Calculated density of states near the Fermi level and degree of spin polarisation near the Fermi level of 12 crystals that contain oxygen. Method PBE, program PySCF 2.15.1. Prior structure relaxation: PBEsol. Whether each of these crystals can be made is not shown by such calculations, and some are known only on paper.

| crystal | structure | DOS within 0.2 eV of the Fermi level (states/eV per atom) | degree of spin polarisation (%) |
|---|---|---|---|
| Sr2VBiO6 | P4/mmm | 0.17 | 64.33 |
| Sr2VSbO6 | P4/mmm | 0.24 | 79.46 |
| La2AlFeO6 | P4/mmm | 0.26 | 57.32 |
| SrVO3 | cubic perovskite | 0.32 | 14.80 |
| SrFeCO2 | P4/mmm | 0.32 | 5.54 |
| La2AlRuO6 | P4/mmm | 0.33 | 13.85 |
| SrFeSiO2 | P4/mmm | 0.48 | 19.86 |
| CaRuO3 | cubic perovskite | 0.55 | 5.94 |
| RuPbO3 | cubic perovskite | 0.61 | 3.03 |
| Mn2CoO3 | P-3m1 | 0.72 | 6.06 |
| Pr2CN2O2 | P-3m1 | 1.25 | 100.00 |
| PrO2 | fluorite | 2.49 | 100.00 |

Averaged over the 3 crystals that contain ruthenium, degree of spin polarisation near the Fermi level is 7.61 %. The remaining crystals average 49.71 %. Here, knowing density of states near the Fermi level says little about degree of spin polarisation near the Fermi level.